### Computed values of maximum atomic spin moment, formation energy and density of states near the Fermi level for crystals that contain ruthenium

For each of 13 crystals that contain ruthenium, we calculated the maximum atomic spin moment, formation energy and density of states near the Fermi level with PBEsol, using VASP, and the results are collected in the table below.

| crystal | structure | max. spin moment of an atom (μB) | formation energy (eV/atom) | DOS within 0.2 eV of the Fermi level (states/eV per atom) |
|---|---|---|---|---|
| Sc2AlRuO6 | R-3 | 0.7 | −2.6981 | 0.57 |
| Sr2RuGeO6 | I4/m | 1.3 | −2.0953 | 0.42 |
| TaRuO4 | Cmmm | 0.3 | −1.9842 | 0.66 |
| Ca2RuPbO6 | P4/mmm | 1.6 | −1.6090 | 0.33 |
| LaRu2BiO6 | P4/mmm | 0.4 | −1.4477 | 0.80 |
| FeRuSb2O6 | Cm | 3.7 | −1.0845 | 0.66 |
| NiPt2RuSi4 | Pm | 0.2 | −0.6896 | 0.36 |
| Co6RuW | P-6m2 | 0.6 | −0.0091 | 1.10 |
| Co7Ru | P4/mmm | 1.6 | 0.0963 | 1.43 |
| Co5NiRu2 | P4/mmm | 1.6 | 0.1196 | 1.33 |
| CoNiRu2 | Pmm2 | 1.3 | 0.1211 | 1.25 |
| Ru6GeSn | R-3m | 0.7 | 0.1779 | 1.13 |
| ZnFe2Ru | Heusler | 2.5 | 0.2043 | 1.19 |

As a rule, though not without exceptions, the crystals whose density of states near the Fermi level is higher also have a higher formation energy. TaRuO4 and NiPt2RuSi4 are an example that does not fit. Although the density of states near the Fermi level of TaRuO4 is higher (0.66 states/eV per atom, versus 0.36 states/eV per atom for NiPt2RuSi4), its formation energy is lower (−1.9842 eV/atom, versus −0.6896 eV/atom). Sc2AlRuO6 and Ca2RuPbO6 likewise do not follow this pattern. With 0.57 states/eV per atom, Sc2AlRuO6 has a higher density of states near the Fermi level than Ca2RuPbO6, which has 0.33 states/eV per atom, but the formation energy of Sc2AlRuO6 (−2.6981 eV/atom) is lower than that of Ca2RuPbO6 (−1.6090 eV/atom). If we separate out the 6 crystals that contain oxygen, their formation energy averages −1.8198 eV/atom, against 0.0029 eV/atom for the others.

Calculations of this kind do not tell us whether all of these crystals can actually be made, and some of them exist only on paper.